Computed volume per atom, maximum zone-centre phonon frequency without LO shift, density and minimum optical phonon frequency for crystals of space group Pmm2 that contain silicon

Using UPET 0.3.1 with PET-MAD-S 1.6, the volume per atom, maximum zone-centre phonon frequency without LO shift, density and minimum optical phonon frequency were computed for 8 crystals of space group Pmm2 that contain silicon. The table below summarises the results.

| crystal | volume per atom (Å³) | max. phonon at Γ, no LO shift (cm⁻¹) | density (g/cm³) | min. optical phonon at Γ (cm⁻¹) |
|---|---|---|---|---|
| BaCaPd2Si2 | 23.75 | 347.1 | 5.203 | 76.6 |
| Zr2SiC | 16.92 | 401.6 | 5.459 | -48.1 |
| Ta3Si5Ge8 | 22.11 | 397.9 | 5.934 | -58.9 |
| Zr2HfTiSi4 | 17.33 | 375.1 | 6.243 | -30.5 |
| Zr3HfSi4 | 18.27 | 356.6 | 6.415 | -68.9 |
| ZrTaSiGe | 17.47 | 361.5 | 8.860 | 37.5 |
| VWSiC | 12.51 | 682.1 | 9.124 | 164.1 |
| TaW3Si3Ge | 15.02 | 394.3 | 12.291 | 54.0 |

The highest density in the table was that of TaW3Si3Ge (12.291 g/cm³), and the lowest was that of BaCaPd2Si2 (5.203 g/cm³). Crystals with a larger volume per atom tended to have a lower density.

This tendency did not hold for Zr3HfSi4 and Zr2SiC. Although Zr3HfSi4 had the larger volume per atom (18.27 Å³ against 16.92 Å³), its density of 6.415 g/cm³ was higher than the 5.459 g/cm³ of Zr2SiC. Zr3HfSi4 was the denser of the two even though its volume per atom was larger than that of Zr2SiC. The reason was that its atoms were heavier on average, 71 u against 56 u. For the 3 crystals in the table that contain germanium, the density averaged 9.028 g/cm³. The remaining crystals averaged 6.489 g/cm³.

Imaginary phonon frequencies were written as negative values in the table. A structure with one or more of them was taken as not stable in this form.